### Young's modulus and elastic constant C33 of crystals of space group R-3m

The following table covers 14 crystals of space group R-3m. Their Young's modulus and elastic constant C33 are not measured values but results of PBE calculations that I carried out with the unnamed plane-wave code.

```
crystal,Young's modulus (GPa),C33 (GPa)
Ge3Sn3P8,31,87.6
Ta6Cr7,208,339.0
FeO,144,347.5
ZrGeN2,234,316.6
MgAl2As2,86,115.0
Ti6NbN7,446,485.4
MnO,121,193.4
Sc3In2N5,272,354.5
MgTl2As2,28,61.1
MgGa2As2,80,107.4
InPb,22,55.3
TiNbAl2Ru4,266,357.3
KLuS2,73,78.8
MgIn2As2,60,95.3
```

As a tendency, the Young's modulus and the elastic constant C33 rise together: the crystals whose Young's modulus is higher are mostly those whose elastic constant C33 is higher. The tendency does not hold for ZrGeN2 and FeO. The Young's modulus is 234 GPa for ZrGeN2 and 144 GPa for FeO, so it is higher for ZrGeN2, whereas the elastic constant C33 of ZrGeN2 (316.6 GPa) is lower than that of FeO (347.5 GPa). Each step down the group in MgAl2As2 86 GPa, MgGa2As2 80 GPa, MgIn2As2 60 GPa, MgTl2As2 28 GPa brings a decrease in Young's modulus.